We start from a table of 8 point defects in crystals that contain gold. For each one it gives the outward shift of the neighbours, maximum shift of a host atom and defect formation energy, as calculated with MACE-MPA-0 in MACE.

| crystal | crystal structure | defect | mean outward shift of neighbours (Å) | max. shift of a host atom (Å) | defect formation energy (eV) |
|---|---|---|---|---|---|
| Li3Au | Fm-3m | Li vacancy (next to 4 Au and 4 Li), cell of 31 atoms | -0.36 | 0.78 | -0.08 |
| InCuAu2 | P4/mmm | Cu vacancy, +1% biaxial strain in the (001) plane, cell of 31 atoms | 0.00 | 0.13 | 0.06 |
| Cd8Au5 | I-43m | Cd-on-Au antisite (13-fold site), cell of 26 atoms | 0.04 | 0.16 | 0.50 |
| Mg4Ag3Au | Im-3m | Mg-on-Ag antisite, cell of 64 atoms | 0.09 | 0.17 | 0.53 |
| MnAu2 | I4/mmm | Au-on-Mn antisite, cell of 27 atoms | 0.04 | 0.05 | 0.88 |
| Ni2AuSn | Heusler | Ni-on-Sn antisite, cell of 32 atoms | -0.05 | 0.07 | 1.39 |
| YAuSn | half-Heusler | Sn-on-Au antisite, cell of 24 atoms | 0.14 | 0.16 | 2.29 |
| Au2S | Pn-3m | Au-on-S antisite, cell of 24 atoms | 0.25 | 0.25 | 3.40 |

Of the crystals in the table, the Au-on-S antisite in Au2S has the largest outward shift of the neighbours, 0.25 Å, and the Li vacancy in Li3Au the smallest, -0.36 Å. As a rule, the defect formation energy and the outward shift of the neighbours rise together here, although the rule need not hold for every pair. Not every pair follows this. Although the Ni-on-Sn antisite in Ni2AuSn has a higher defect formation energy than the Cd-on-Au antisite in Cd8Au5 (1.39 eV against 0.50 eV), its outward shift of the neighbours is smaller (-0.05 Å against 0.04 Å). The defects are neutral, and their energies are for atoms exchanged with the pure elements.